# Point defects in crystals that contain nitrogen compared by change in volume per atom, distance to the site's neighbours and maximum atomic spin moment

Below are change in volume per atom, distance to the site's neighbours and maximum atomic spin moment for 11 point defects in crystals that contain nitrogen. All values come from r2SCAN calculations run in VASP.

```
crystal     crystal structure                      defect  change in volume (%)  mean distance to neighbours (Å)  max. spin moment of an atom (μB)
Si5GeN8                    Pm   C-doped, cell of 28 atoms                   1.3                             1.81                               0.4
InN                  wurtzite                    12.5% Mn                  −3.0                             2.01                               3.8
Si3Ge3N8                   Pm  Sb-doped, cell of 28 atoms                   2.1                             2.03                               0.2
ScAl2N3                    Cm                     8.33% C                   1.3                             2.04                               0.3
Ge3Sn3N8                 R-3m  Al-doped, cell of 28 atoms                  −2.7                             2.04                               0.1
SiGe3Sn2N8                 Pm  Sb-doped, cell of 28 atoms                  −0.9                             2.06                               0.3
GaAl3N4                    Cm  Cd-doped, cell of 32 atoms                   2.4                             2.18                               0.2
Mg3MoN4                Pmn2_1  Ag-doped, cell of 32 atoms                   1.3                             2.26                               0.2
TiTa3W2N6                P3m1                     5.56% P                   2.4                             2.37                               0.4
ScAlN2                   P3m1  Se-doped, cell of 36 atoms                   3.3                             2.52                               0.1
CuCSN                     R3m   I-doped, cell of 32 atoms                   4.6                             2.54                               0.4
```

For most crystals, the larger the distance to the site's neighbours, the larger the change in volume per atom. Al-doped Ge3Sn3N8 and C-doped Si5GeN8 go against this. Al-doped Ge3Sn3N8 has the larger distance to the site's neighbours (2.04 Å against 1.81 Å), yet its change in volume per atom, −2.7 %, is smaller than that of C-doped Si5GeN8, 1.3 %.

The mean distance to the site's neighbours is 1.98 Å among the 4 crystals that contain germanium and 2.27 Å among the others. The distance to the site's neighbours hardly separates InN with 12.5% Mn (2.01 Å) from Sb-doped Si3Ge3N8 (2.03 Å), while the change in volume per atom does, with −3.0 % against 2.1 %. I-doped CuCSN and C-doped Si5GeN8 mark the two ends of the range in distance to the site's neighbours, with 2.54 Å and 1.81 Å.